Calculations with rev-vdW-DF2 in VASP have given us the effective electron mass and lattice parameter b of 11 crystals of space group P-1 that contain oxygen, which are set out in the table below. Unlike the other columns, the mean atomic mass was not calculated but taken from the formula of each crystal.

```
crystal,mean atomic mass (u),electron mass (mₑ),b (Å)
In2Ge4O11,41,0.309,5.716
Al2Ge4O11,31,0.428,5.331
As3H5O10,22,0.534,5.712
P3H5O10,14,0.540,5.571
As2PH5O10,19,0.570,5.659
Sn3SeO6,53,0.670,7.234
CuPbH12N2O6,18,0.799,5.718
AsP2H5O10,17,1.000,5.599
SnPb5O8,92,1.166,5.860
PbC2O4,42,1.813,5.669
CuGeH12N2O6,12,2.921,5.378
```

Of all the entries, Sn3SeO6 shows the largest lattice parameter b, namely 7.234 Å, and Al2Ge4O11 the smallest, namely 5.331 Å. On the whole, crystals with a larger lattice parameter b also tend to have a higher mean atomic mass, although the trend is not without exceptions. This tendency does not hold everywhere. CuPbH12N2O6 has a larger lattice parameter b than Al2Ge4O11 (5.718 Å against 5.331 Å), yet its mean atomic mass of 18 u is lower than the 31 u of Al2Ge4O11.